Below are 20 crystals that contain palladium with their density of states near the Fermi level and mean nearest-neighbour distance. Each value was calculated in CP2K 2026.2 with PBEsol.

| crystal | structure | DOS within 0.2 eV of the Fermi level (states/eV per atom) | mean nearest-neighbour distance (Å) |
|---|---|---|---|
| TiPdSi2 | P4/mmm | 0.472 | 2.6582 |
| CoPd3Si2Ge2 | P4mm | 0.243 | 2.4789 |
| HfAlPd2 | Heusler | 0.579 | 2.7567 |
| Pd2SiGe | P2_1/m | 0.287 | 2.4600 |
| LiPd2Ge | Heusler | 0.463 | 2.6109 |
| Pd2Pt2Si3Ge | Pm | 0.245 | 2.4384 |
| Pd2SiGe | C222 | 0.373 | 2.5107 |
| Pd4Se | P-42_1c | 0.458 | 2.4785 |
| TaPd3 | I4/mmm | 0.349 | 2.7469 |
| PdPtSi2 | Pmn2_1 | 0.229 | 2.4329 |
| PdPtSi | half-Heusler | 0.469 | 2.4624 |
| CoPdBiAs | Pmm2 | 0.781 | 2.5244 |
| PdPt | R-3m | 1.836 | 2.7529 |
| NiCuPd4Sn2 | Pmmm | 0.402 | 2.7088 |
| HfPd2 | I4/mmm | 0.628 | 2.7729 |
| CoPdRuSi6 | Imm2 | 0.216 | 2.3313 |
| Ca2MgPd2 | Immm | 0.418 | 2.8456 |
| Li2InPd | F-43m | 0.371 | 2.7417 |
| TiPd2Sn | Heusler | 0.621 | 2.7867 |
| PdPb2O3 | Immm | 0.162 | 2.2182 |

The highest density of states near the Fermi level belongs to PdPt (1.836 states/eV per atom). The lowest density of states near the Fermi level belongs to PdPb2O3 (0.162 states/eV per atom). In most cases, the mean nearest-neighbour distance is larger where the density of states near the Fermi level is higher. This is a tendency, not a rule. CoPdBiAs is an exception. Its density of states near the Fermi level is higher than that of Ca2MgPd2 (0.781 states/eV per atom against 0.418 states/eV per atom). Yet its mean nearest-neighbour distance is smaller: 2.5244 Å against 2.8456 Å.